# Computed mean nearest-neighbour distance, work function and density of states near the Fermi level: films that contain tungsten

In the table, 14 films that contain tungsten are given with their mean nearest-neighbour distance, work function and density of states near the Fermi level, which were obtained from r2SCAN calculations in the unnamed plane-wave code.

| crystal | crystal structure | film | mean nearest-neighbour distance (Å) | work function (eV) | DOS within 0.2 eV of the Fermi level (states/eV per atom) |
|---|---|---|---|---|---|
| WO2(110) | P4_2/mnm | 10.5 Å | 1.94 | 4.908 | 0.35 |
| W3Mo2(010) | Fmmm | 6.7 Å | 2.68 | 4.856 | 0.83 |
| TaW(010) | P2/m | 6.8 Å | 2.72 | 4.847 | 0.92 |
| NbWO4(100) | – | 10 Å, O at the surface | 1.96 | 4.723 | 0.44 |
| NbWSi(001) | – | 10 Å, Si at the surface | 2.61 | 4.687 | 0.65 |
| W3SeO5(110) | – | 10 Å, Se at the surface | 2.02 | 4.661 | 0.36 |
| TiWPC(11-20) | R3m | 4.7 Å | 2.19 | 4.411 | 0.52 |
| HfWN2(11-20) | P-6m2 | 8.7 Å | 2.12 | 4.326 | 0.46 |
| NbWO2(110) | – | 8 Å, W at the surface | 2.08 | 4.296 | 0.45 |
| W4Mo(0001) | R-3m | 18.2 Å | 2.65 | 4.172 | 0.44 |
| WMoN(110) | P2/m | 9.9 Å | 2.10 | 4.048 | 0.53 |
| ZrWC2(11-20) | – | 9 Å, W at the surface | 2.13 | 3.803 | 0.44 |
| Ti2Ta5W7(100) | – | 11 Å, Ti at the surface | 2.70 | 3.771 | 1.03 |
| ThWB4(010) | Cmmm | 14.4 Å | 2.05 | 3.070 | 0.32 |

Between work function and density of states near the Fermi level, no clear connection can be made out for these crystals. WO2(110) and TaW(010) are almost alike in work function (4.908 eV, 4.847 eV) but clearly apart in density of states near the Fermi level (0.35 states/eV per atom, 0.92 states/eV per atom). Of all crystals in the table, ThWB4(010) has the smallest work function (3.070 eV) and WO2(110) the largest (4.908 eV).